For 13 crystals that contain hydrogen, the band gaps given below were calculated with LDA using CP2K. A relaxation with r2SCAN+D3(BJ) preceded these calculations and supplied the crystal structures. The mean atomic mass is not a calculated result but follows directly from the chemical formula.

| crystal | structure | mean atomic mass (u) | band gap (eV) |
|---|---|---|---|
| ScHO2 | Pnma | 19 | 4.546 |
| Ge2H2O3 | R-3 | 28 | 4.333 |
| ScHO2 | P2_1/m | 19 | 3.958 |
| ScHO2 | R-3m | 19 | 3.912 |
| ScHO2 | P6_3/mmc | 19 | 3.590 |
| PHF2 | P2_12_12_1 | 17 | 2.923 |
| H8C9O | P2_1/c | 7 | 2.779 |
| ZnGe2H6 | P2_1/c | 24 | 2.362 |
| ZnSi2H6 | P2_1/c | 14 | 2.326 |
| H2C9S2I2N2 | P-1 | 27 | 1.367 |
| H15C14SO | P-1 | 7 | 0.623 |
| H2C6S2I2O | P-1 | 31 | 0.000 |
| CuH6C2 | P2_1/c | 10 | 0.000 |

In these crystals, the mean atomic mass and the band gap do not appear to be related in any clear way.